This section reports volume per atom and maximum zone-centre phonon frequency without LO shift of 8 crystals that contain gallium, computed with PBEsol in GPAW 26.7.0.

| crystal | volume per atom (Å³) | max. phonon at Γ, no LO shift (cm⁻¹) |
|---|---|---|
| BaLi2Ga2 (I4/mmm) | 23.43 | 316 |
| Li2GaAu (F-43m) | 14.70 | 403 |
| AlGa2Sb3 (I-4m2) | 28.74 | 326 |
| GaIn2Sb2As (Imm2) | 30.17 | 221 |
| AlGa2Bi3 (I-4m2) | 31.76 | 292 |
| GaAgC (half-Heusler) | 13.56 | 163 |
| GaIn2As3 (I-4m2) | 26.32 | 245 |
| LiGa2Ag (Heusler) | 15.78 | 306 |

Within this set, the volume per atom does not follow the maximum zone-centre phonon frequency without LO shift in any evident way. The volume per atom ranges from 13.56 Å³ for GaAgC to 31.76 Å³ for AlGa2Bi3. The mean volume per atom is 17.97 Å³ over the 3 crystals that contain lithium and 26.11 Å³ over all other entries.